# Defect formation energy, density of states near the Fermi level, outward shift of the neighbours and maximum shift of a host atom of point defects in crystals that contain nitrogen

Below are 14 point defects in crystals that contain nitrogen with their defect formation energy, density of states near the Fermi level, outward shift of the neighbours and maximum shift of a host atom, each calculated with PBEsol using VASP 6.6.1.

```
crystal	crystal structure	defect	defect formation energy (eV)	DOS within 0.4 eV of the Fermi level (states/eV per atom)	mean outward shift of neighbours (Å)	max. shift of a host atom (Å)
TaNbCN	P3m1	N vacancy, cell of 35 atoms	3.6	0.482	0.031	0.03
NbMoN2	P-6m2	Nb vacancy, cell of 35 atoms	0.7	0.432	0.093	0.10
ZrTiNO	R3m	Ti-on-Zr antisite, cell of 28 atoms	0.0	0.414	-0.071	0.09
Zr3Hf2MoN6	Amm2	Hf-on-Zr antisite (site 3 of 3), cell of 24 atoms	0.0	0.374	-0.021	0.02
Zr2HfTiN4	Pmm2	Zr-on-Hf antisite, cell of 32 atoms	0.1	0.344	0.028	0.03
HfTiN2	P-6m2	Hf vacancy, cell of 35 atoms	3.9	0.291	0.075	0.08
TaVN2	P-6	V vacancy (site 2 of 3), cell of 35 atoms	5.3	0.286	0.062	0.09
Zr2TaC2N	I4/mmm	N vacancy, cell of 29 atoms	2.4	0.272	0.097	0.14
TiTaCN	R3m	Ti vacancy, cell of 27 atoms	4.3	0.266	0.064	0.13
ZrHfN2	P-6m2	Zr vacancy, cell of 35 atoms	4.4	0.256	0.090	0.09
Hf5CN4	I4/m	Hf vacancy (next to 2 C and 4 N), cell of 29 atoms	3.8	0.225	0.092	0.12
AlIn2As2N	Imm2	N vacancy, cell of 29 atoms	0.4	0.187	0.104	0.75
AlIn3SbN3	Pmm2	Sb-on-Al antisite, cell of 32 atoms	2.0	0.150	0.483	0.49
AlGaAsN	R3m	As-on-N antisite, cell of 28 atoms	0.0	0.140	0.464	0.46
```

- The N vacancy in AlIn2As2N has the largest maximum shift of a host atom in the table (0.75 Å), and the Hf-on-Zr antisite in Zr3Hf2MoN6 has the smallest (0.02 Å).
- As a rule, a larger outward shift of the neighbours goes with a larger maximum shift of a host atom in this table.
- The N vacancy in TaNbCN runs against this: its outward shift of the neighbours is larger than that of the Ti-on-Zr antisite in ZrTiNO (0.031 Å against -0.071 Å), but its maximum shift of a host atom is smaller (0.03 Å against 0.09 Å).
- The Nb vacancy in NbMoN2 and the Ti vacancy in TiTaCN also deviate. The outward shift of the neighbours of the Nb vacancy in NbMoN2 is larger (0.093 Å against 0.064 Å), but its maximum shift of a host atom, 0.10 Å, is smaller than the 0.13 Å of the Ti vacancy in TiTaCN.

The pure elements serve as the reservoir for exchanged atoms, and every defect is neutral.